## Band gap, density, volume per atom and lattice parameter c of crystals of space group Cmc2_1 that contain nitrogen

I calculated band gap, density, volume per atom and lattice parameter c for 11 crystals of space group Cmc2_1 that contain nitrogen with LDA, using SIESTA 5.4.2. The results are collected in the table below.

```
crystal,band gap (eV),density (g/cm³),volume per atom (Å³),c (Å)
In3BN4,0.4,7.020,12.161,5.080
LiGe2N3,3.0,4.907,10.955,5.040
Ga3As2N,0.7,5.795,17.814,6.030
Sc2GaN3,0.9,4.577,12.193,4.439
Ti2N2O,2.1,2.910,15.947,5.399
Ga3P2N,1.5,4.801,16.434,5.881
Al3BN4,3.7,3.415,8.983,4.698
LiSi2N3,4.9,3.054,9.526,4.750
Sc3BN4,0.6,3.808,10.993,4.428
Si2N2O,5.7,2.881,11.549,4.809
Ti2SN2,1.3,3.083,16.782,5.220
```

- Sorting by lattice parameter c shows a tendency: the crystals with a larger lattice parameter c mostly have a larger volume per atom.
- LiGe2N3 and Sc2GaN3 are an exception. LiGe2N3 has the larger lattice parameter c (5.040 Å against 4.439 Å). Yet its volume per atom is smaller, at 10.955 Å³ against 12.193 Å³.
- I find the largest lattice parameter c for Ga3As2N (6.030 Å) and the smallest for Sc3BN4 (4.428 Å).